# Crystals of space group C2 that contain silicon: mean nearest-neighbour distance, band gap and density

The following table presents calculated values of the mean nearest-neighbour distance, band gap and density for 11 crystals of space group C2 that contain silicon. The calculations were performed in VASP 6.6.1 with PBE.

```
crystal,mean nearest-neighbour distance (Å),band gap (eV),density (g/cm³)
K2Na2SiGeAs4,2.75,0.7,3.05
ScTaAl2Si2,2.69,0.0,5.61
Sc2Ta2AlGa3Si4,2.68,0.0,6.68
ScTaGa2Si2,2.68,0.0,7.03
ZrHfTi2Si4Ge4,2.65,0.0,6.53
Nb3WSi2,2.59,0.0,9.01
ZrHf7Si8,2.57,0.0,9.46
Si2SnSe6,2.34,0.8,4.14
Si2SnS6,2.18,1.4,2.77
Si2SnO6,1.67,3.2,3.36
Si2SnCO8,1.57,2.9,3.42
```

The highest density in the table belongs to ZrHf7Si8, at 9.46 g/cm³, while the lowest is that of Si2SnS6, at 2.77 g/cm³. On the whole, the band gap is smaller where the density is higher. The tendency does not hold for Si2SnO6 and Si2SnS6. The density is 3.36 g/cm³ for Si2SnO6 and 2.77 g/cm³ for Si2SnS6, but the band gap of Si2SnO6, 3.2 eV, is larger than the 1.4 eV of Si2SnS6. The same irregularity appears for Si2SnCO8 relative to K2Na2SiGeAs4. Here Si2SnCO8 has the higher density of the two, with 3.42 g/cm³ against 3.05 g/cm³, and yet its band gap is larger, amounting to 2.9 eV as against 0.7 eV for K2Na2SiGeAs4. Separating the 4 crystals that contain tin from the remainder gives mean values of the density of 3.42 g/cm³ and 6.77 g/cm³, respectively. The density does not vary monotonically along Si2SnO6 3.36 g/cm³, Si2SnS6 2.77 g/cm³, Si2SnSe6 4.14 g/cm³, although only one element descends a group in this series.

Some of the crystals considered here exist only on paper, and calculations of this kind cannot reveal which of them can be made.